The table below lists the mean nearest-neighbour distance, formation energy and minimum optical phonon frequency of 12 crystals that contain potassium, all calculated with SevenNet-l3i5 in SevenNet.

```
crystal   structure  mean nearest-neighbour distance (Å)  formation energy (eV/atom)  min. optical phonon at Γ (cm⁻¹)
KNaZrN2       P-4m2                                2.363                      −0.425                            73.43
K4BeP2         R-3m                                2.743                      −0.413                            58.37
K4CdP2         R-3m                                2.933                      −0.393                            55.44
KScSn2O6       Amm2                                2.114                      −1.937                            27.78
KScSiO4        P6_3                                1.868                      −2.883                            25.67
K3SiBr7      P4/mbm                                2.833                      −1.292                           −34.15
KNaMgF4        I4mm                                2.133                      −3.117                           −65.67
KNb2BiO6     P4/mmm                                2.199                      −2.027                           −93.94
KLuIrO4        I4mm                                2.080                      −1.737                          −114.13
KLaTi2O6      I-42m                                2.104                      −3.014                          −127.99
KBiO2      P6_3/mmc                                2.438                      −1.069                          −165.50
K8NbGaO8       C2/m                                2.235                      −1.505                          −180.01
```

The mean nearest-neighbour distance is largest for K4CdP2, at 2.933 Å, and smallest for KScSiO4, at 1.868 Å. In most cases a larger mean nearest-neighbour distance goes with a higher formation energy.

KNaMgF4 and KLuIrO4 are a case where the tendency fails, since KNaMgF4 has the larger mean nearest-neighbour distance (2.133 Å compared with 2.080 Å) but a formation energy that is lower (−3.117 eV/atom compared with −1.737 eV/atom). A further exception is found with K3SiBr7 and KNaZrN2. Here K3SiBr7 has the larger mean nearest-neighbour distance (2.833 Å against 2.363 Å), yet its formation energy is lower than that of KNaZrN2 (−1.292 eV/atom against −0.425 eV/atom). KLuIrO4 and KLaTi2O6 have almost the same mean nearest-neighbour distance (2.080 Å and 2.104 Å), but their formation energy differs clearly, at −1.737 eV/atom and −3.014 eV/atom. Following the usual convention, imaginary phonon frequencies are given in the table as negative numbers. A structure with such a frequency is not stable in this form.